Calculated elastic constant C13, mean nearest-neighbour distance and Fermi velocity for crystals of space group P-3m1

All values of elastic constant C13, mean nearest-neighbour distance and Fermi velocity in this table come from PBEsol calculations performed with Quantum ESPRESSO 7.5 on 7 crystals of space group P-3m1.

\begin{tabular}{lrrr}
\hline
crystal & C13 (GPa) & mean nearest-neighbour distance (Å) & mean Fermi velocity (×10⁵ m/s) \\
\hline
CuAuSn2 & 63.75 & 2.6666 & 11.3 \\
CuAgSn2 & 57.14 & 2.6658 & 10.6 \\
IrRu & 216.80 & 2.6256 & 5.4 \\
RhRu & 186.01 & 2.6109 & 4.6 \\
HfTaC2 & 117.74 & 2.2854 & 6.1 \\
TaNbC2 & 186.43 & 2.2197 & 4.4 \\
RuMoN2 & 283.64 & 2.1411 & 3.9 \\
\hline
\end{tabular}

There is a general tendency for the Fermi velocity to be lower where the elastic constant C13 is higher. This does not hold for CuAuSn2 compared with CuAgSn2. With a higher elastic constant C13, 63.75 GPa versus 57.14 GPa, CuAuSn2 nonetheless has a higher Fermi velocity, 11.3 ×10⁵ m/s versus 10.6 ×10⁵ m/s. At the upper end of the range of elastic constant C13 lies RuMoN2 with 283.64 GPa, and at the lower end CuAgSn2 with 57.14 GPa. The 3 crystals that contain ruthenium have a mean elastic constant C13 of 228.82 GPa, compared with 106.27 GPa for the rest.